For 9 point defects in crystals that contain selenium, the maximum shift of a host atom, maximum atomic spin moment and outward shift of the neighbours were calculated with PBEsol in GPAW and collected in the table below.

```
crystal     crystal structure                                                      defect  max. shift of a host atom (Å)  max. spin moment of an atom (μB)  mean outward shift of neighbours (Å)
Mn2SeS                   R-3m                                Se vacancy, cell of 27 atoms                           0.42                              3.88                                 0.400
Ga2CdSe4                  I-4                  Ga vacancy (site 1 of 2), cell of 34 atoms                           0.95                              0.20                                −0.548
MnSe2                    Pa-3                                Mn vacancy, cell of 23 atoms                           0.07                              1.38                                 0.061
MnZnSe2                   R3m        Se vacancy (next to 3 Mn and 1 Zn), cell of 27 atoms                           0.80                              4.22                                −0.497
Mn2TeSe                  R-3m                                Se vacancy, cell of 27 atoms                           0.74                              3.88                                −0.738
GaSe                        –                  Ga-on-Se antisite, sheet, cell of 32 atoms                           0.83                              0.11                                 0.035
Al2SeS                      –  Al vacancy (next to 1 Al and 3 S), sheet, cell of 35 atoms                           1.43                              0.05                                −0.649
MnGeP2Se6                   –                   Ge-on-P antisite, sheet, cell of 30 atoms                           0.16                              3.88                                 0.128
Na3CaLuSe4              P-43m                         Na-on-Lu antisite, cell of 36 atoms                           0.43                              0.13                                 0.431
```

The table showed a tendency for crystals of larger maximum shift of a host atom to have a smaller outward shift of the neighbours. The tendency did not hold for the Na-on-Lu antisite in Na3CaLuSe4 and the Mn vacancy in MnSe2. With a larger maximum shift of a host atom (0.43 Å against 0.07 Å), the Na-on-Lu antisite in Na3CaLuSe4 nevertheless had the larger outward shift of the neighbours of the two (0.431 Å against 0.061 Å). No crystal in the table exceeded the Al vacancy in Al2SeS in maximum shift of a host atom, which came to 1.43 Å, and none fell below the Mn vacancy in MnSe2, at 0.07 Å. The 5 crystals that contain manganese had a mean maximum shift of a host atom of 0.44 Å, the others a mean of 0.91 Å.